Crystals of space group I4/m, calculated lattice parameter a, density of states at the Fermi level and net spin moment per atom

The table lists the lattice parameter a, density of states at the Fermi level and net spin moment per atom of 8 crystals of space group I4/m, calculated with PBE in the unnamed plane-wave code.

```
crystal     a (Å)  DOS at the Fermi level (states/eV per atom)  net moment per atom (μB)
Mg4CuO5    6.7465                                        0.477                       0.1
La2ScTiO6  5.6277                                        0.469                       0.1
Lu2ScTiO6  5.4915                                        0.463                       0.1
Y2ScTiO6   5.4993                                        0.440                       0.1
Sr2ZrRuO6  5.6974                                        0.288                       0.2
TiRuPb2O6  5.6064                                        0.261                       0.2
Ca2TiRuO6  5.4254                                        0.260                       0.2
Sr2TiRuO6  5.5659                                        0.228                       0.2
```

- Density of states at the Fermi level: maximum 0.477 states/eV per atom (Mg4CuO5), minimum 0.228 states/eV per atom (Sr2TiRuO6).
- The density of states at the Fermi level tends to be lower where the net spin moment per atom is larger.
- Mean density of states at the Fermi level: 0.259 states/eV per atom for the 4 crystals that contain ruthenium, 0.462 states/eV per atom for the rest.